The following table contains the calculated maximum atomic spin moment and maximum gap near the Fermi level for 12 point defects in crystals that contain sulfur. All values were obtained with r2SCAN+D4 in the unnamed plane-wave code.

| crystal | crystal structure | defect | max. spin moment of an atom (μB) | max. gap near the Fermi level (eV) |
|---|---|---|---|---|
| Na2SO4 | Fddd | Na vacancy, cell of 41 atoms | 0.1 | 6.079 |
| SiS2 | I-42d | In-doped, cell of 48 atoms | 0.1 | 3.292 |
| CdSbS2Br | C2/m | Sb vacancy, cell of 29 atoms | 0.1 | 1.463 |
| Cu2AgAsS4 | I-42m | S-on-As antisite, cell of 40 atoms | 0.1 | 0.272 |
| KBiS2 | R-3m | Bi vacancy, cell of 27 atoms | 0.2 | 2.010 |
| Mg2Zn3S5 | R3m | Sb-doped, cell of 40 atoms | 0.2 | 1.294 |
| SbS2 | – | Bi-doped, sheet, cell of 30 atoms | 0.2 | 0.964 |
| In2S3 | R-3c | Sb-doped, cell of 40 atoms | 0.3 | 0.354 |
| MgS | rock salt | 12.5% As | 0.3 | 2.123 |
| P2S7 | P-1 | Cl-doped, cell of 36 atoms | 0.4 | 1.059 |
| MgCd5S6 | P3m1 | Cd vacancy (site 3 of 5), cell of 47 atoms | 0.4 | 1.652 |
| BaAl2Se2S2 | Cccm | As-doped, cell of 28 atoms | 0.4 | 2.191 |

With 6.079 eV, the Na vacancy in Na2SO4 showed the largest maximum gap near the Fermi level of all entries. At the other end, the maximum gap near the Fermi level of the S-on-As antisite in Cu2AgAsS4 was 0.272 eV. In this set of crystals, the maximum gap near the Fermi level varied without any apparent dependence on the maximum atomic spin moment.